### Point defects in crystals that contain oxygen, with calculated maximum gap near the Fermi level and maximum atomic spin moment

This table lists the maximum gap near the Fermi level and maximum atomic spin moment of 13 point defects in crystals that contain oxygen. All values were calculated with PBE in VASP.

\begin{tabular}{lrrrr}
\hline
crystal & crystal structure & defect & max. gap near the Fermi level (eV) & max. spin moment of an atom (μB) \\
\hline
CrAl3O6 & R3 & Cd-doped, cell of 40 atoms & 2.18 & 2.7 \\
YTaO4 & P2/c & Ta-on-Y antisite, cell of 24 atoms & 3.66 & 0.9 \\
CuScO2 & P6\_3/mmc & Cu-on-Sc antisite, cell of 32 atoms & 1.96 & 0.7 \\
InCuO2 & R-3m & Cu-on-In antisite, −2\% biaxial strain in the (0001) plane, cell of 28 atoms & 0.20 & 0.7 \\
AlGa2InO6 & Cm & Ga vacancy (site 2 of 2), cell of 29 atoms & 1.72 & 0.6 \\
Li2NbSbO6 & R3 & Nb vacancy, cell of 39 atoms & 1.93 & 0.6 \\
SiO2 & P6\_322 & N-doped, cell of 36 atoms & 4.35 & 0.5 \\
Li2TaSbO6 & R-3 & Ta vacancy, cell of 39 atoms & 2.57 & 0.5 \\
MgZnSiGeO6 & R3 & Ge vacancy, cell of 39 atoms & 2.81 & 0.5 \\
HfO2 & P2\_1/c & 6.25\% N & 3.20 & 0.4 \\
ZnAl2O4 & spinel & Zn vacancy, cell of 27 atoms & 3.68 & 0.4 \\
NaAgN2O4 & Cm & 25\% C & 0.85 & 0.3 \\
MgZn5O6 & Cm & Zn vacancy (site 5 of 5), cell of 35 atoms & 1.28 & 0.2 \\
\hline
\end{tabular}

The maximum gap near the Fermi level ranges from 0.20 eV for the Cu-on-In antisite in InCuO2 to 4.35 eV for N-doped SiO2. Knowing the maximum atomic spin moment of a crystal in this table tells you little about its maximum gap near the Fermi level.